Calculated band gaps of crystals of space group Cm

We calculated the band gaps of 9 crystals of space group Cm with HSE06@PBE in GPAW. The results are collected in the table below. The crystal structures were relaxed beforehand with a different method, PBEsol. The column with the mean atomic mass was not calculated. It is obtained from the formula of each crystal.

```
crystal     band gap (eV)  mean atomic mass (u)
AlGa2P2N             1.17                    40
Al2InP3              2.51                    44
Ta3NbO10             3.80                    57
Al2GaSb2As           1.39                    74
Cs6ZnSnS6            3.07                    84
SnPI                 0.96                    92
MgPb3Se2S2           1.00                   108
Mg2CdHgTe4           1.78                   109
CdPbTe2              1.40                   144
```

The largest band gap in the table belongs to Ta3NbO10 (3.80 eV), and the smallest to SnPI (0.96 eV). Knowing the mean atomic mass of a crystal in this table does not tell us much about its band gap.